# Lattice parameter b and net spin moment per atom of crystals of space group P1

Below you'll find the lattice parameter b and net spin moment per atom of 11 crystals of space group P1. Everything was calculated in the unnamed code at the PBE level.

```json
[
  {"crystal": "Fe4Ni3PdPt4", "b (Å)": 5.3014, "net moment per atom (μB)": 1.291},
  {"crystal": "Fe2NiPdPt2", "b (Å)": 5.3777, "net moment per atom (μB)": 1.274},
  {"crystal": "V3WO8", "b (Å)": 4.8998, "net moment per atom (μB)": 0.417},
  {"crystal": "CrW4MoN6", "b (Å)": 5.7127, "net moment per atom (μB)": 0.173},
  {"crystal": "Ti2TaVO8", "b (Å)": 5.5639, "net moment per atom (μB)": 0.167},
  {"crystal": "Ti3WO8", "b (Å)": 4.9266, "net moment per atom (μB)": 0.149},
  {"crystal": "Li2CuWMoO8", "b (Å)": 5.4866, "net moment per atom (μB)": 0.077},
  {"crystal": "ZnNiO2", "b (Å)": 5.7682, "net moment per atom (μB)": 0.000},
  {"crystal": "MnZnO2", "b (Å)": 5.8009, "net moment per atom (μB)": 0.000},
  {"crystal": "Na3LiFe4Se8", "b (Å)": 7.0000, "net moment per atom (μB)": 0.000},
  {"crystal": "Na3LiFe4O8", "b (Å)": 5.6700, "net moment per atom (μB)": 0.000}
]
```

Lattice parameter b and net spin moment per atom mostly pull in opposite directions in this table. It doesn't hold for CrW4MoN6 compared with Li2CuWMoO8. Its lattice parameter b is larger (5.7127 Å against 5.4866 Å), yet its net spin moment per atom, at 0.173 μB, is larger than that of Li2CuWMoO8, at 0.077 μB. Of the crystals listed, 3 contain nickel. Their net spin moment per atom averages 0.855 μB, against 0.123 μB for the remaining ones.